## Maximum zone-centre phonon frequency without LO shift and elastic constant C44 of crystals of space group P4/mmm that contain cobalt

For 14 crystals of space group P4/mmm that contain cobalt I have computed the maximum zone-centre phonon frequency without LO shift and elastic constant C44 with PBEsol, using VASP. The results are collected in the table below.

| crystal | max. phonon at Γ, no LO shift (cm⁻¹) | C44 (GPa) |
|---|---|---|
| CoRu2W | 216 | 235 |
| Co2RuMo | 239 | 216 |
| TaCo2Ru | 239 | 188 |
| NbCoRu2 | 231 | 188 |
| TaNbCo6 | 269 | 184 |
| CoNi | 279 | 164 |
| Mn2Al3Co | 377 | 143 |
| Al4CoPtRu2 | 405 | 117 |
| Co2AuSn | 239 | 113 |
| CoPdSi4 | 396 | 74 |
| CoNiSi2 | 394 | 72 |
| Sc2GaCo | 278 | 65 |
| Ti2MnCo | 360 | 61 |
| Al3Co | 319 | 11 |

By and large, elastic constant C44 and maximum zone-centre phonon frequency without LO shift run against each other in this table. A counterexample: Al4CoPtRu2 (elastic constant C44 117 GPa, maximum zone-centre phonon frequency without LO shift 405 cm⁻¹) and Al3Co (elastic constant C44 11 GPa, maximum zone-centre phonon frequency without LO shift 319 cm⁻¹). The elastic constant C44 of Al4CoPtRu2 is higher, yet its maximum zone-centre phonon frequency without LO shift is higher. No crystal in the table exceeds CoRu2W in elastic constant C44 (235 GPa), and none falls below Al3Co (11 GPa).